**Calculated lattice parameter c and basal-plane phonon-limited resistivity at 300 K of crystals of the NiAs type**

Given: the lattice parameter c and basal-plane phonon-limited resistivity at 300 K of 10 crystals of the NiAs type, as calculated with PBEsol in the unnamed code.

| crystal | c (Å) | basal-plane phonon-limited resistivity at 300 K (μΩ cm) |
|---|---|---|
| LaTe | 7.99 | 54.4 |
| LaS | 7.30 | 51.2 |
| LaH | 6.67 | 43.7 |
| ScSe | 6.63 | 40.5 |
| AlRu | 7.78 | 26.5 |
| WP | 6.44 | 23.8 |
| PtSb | 5.47 | 15.7 |
| PdSn | 5.49 | 8.9 |
| PtSn | 5.43 | 6.1 |
| NiSn | 5.01 | 4.9 |

Where the basal-plane phonon-limited resistivity at 300 K is higher, the lattice parameter c tends to be larger as well. The tendency does not hold for LaH against AlRu. With a basal-plane phonon-limited resistivity at 300 K of 43.7 μΩ cm against 26.5 μΩ cm, LaH still has a lattice parameter c of 6.67 Å, which is smaller than the 7.78 Å of AlRu. Split the table: 3 crystals contain lanthanum, with a mean basal-plane phonon-limited resistivity at 300 K of 49.8 μΩ cm. The others average 18.1 μΩ cm. LaTe has the highest basal-plane phonon-limited resistivity at 300 K in the table, 54.4 μΩ cm. NiSn has the lowest basal-plane phonon-limited resistivity at 300 K, 4.9 μΩ cm.